# Mean nearest-neighbour distance and formation energy across a set of crystals of space group P3m1

Using VASP 6.6.1 with r2SCAN, the mean nearest-neighbour distance and formation energy were calculated for 15 crystals of space group P3m1, and the results are gathered in the table.

```
crystal     mean nearest-neighbour distance (Å)  formation energy (eV/atom)
Ge2SnC3                                  1.8992                        0.64
Si3Sn2Pb3                                2.7459                        0.25
Ge3Sn5Pb4                                2.7700                        0.16
FeNiPt2                                  2.5581                       −0.09
Hg4Te2SeS                                2.6989                       −0.17
Zr2NbSiC4                                2.0389                       −0.18
HfW2Mo3C6                                2.1964                       −0.20
GaInP2                                   2.4131                       −0.40
Nb5MoAs3C3                               2.3338                       −0.47
NaCu4SeS3                                2.3311                       −0.48
Ga6PN5                                   1.9822                       −0.50
Al5In3N8                                 1.9367                       −0.98
HfZnN2                                   2.0286                       −1.25
Mg2TeS                                   2.5370                       −1.29
Sr2IBr2Cl                                2.9845                       −2.28
```

We find no consistent pattern linking the mean nearest-neighbour distance to the formation energy in this table. Although FeNiPt2 and Mg2TeS are almost identical in mean nearest-neighbour distance (2.5581 Å versus 2.5370 Å), they differ noticeably in formation energy (−0.09 eV/atom versus −1.29 eV/atom). On average, the formation energy comes to 0.35 eV/atom for the 3 crystals that contain tin and to −0.69 eV/atom for the others.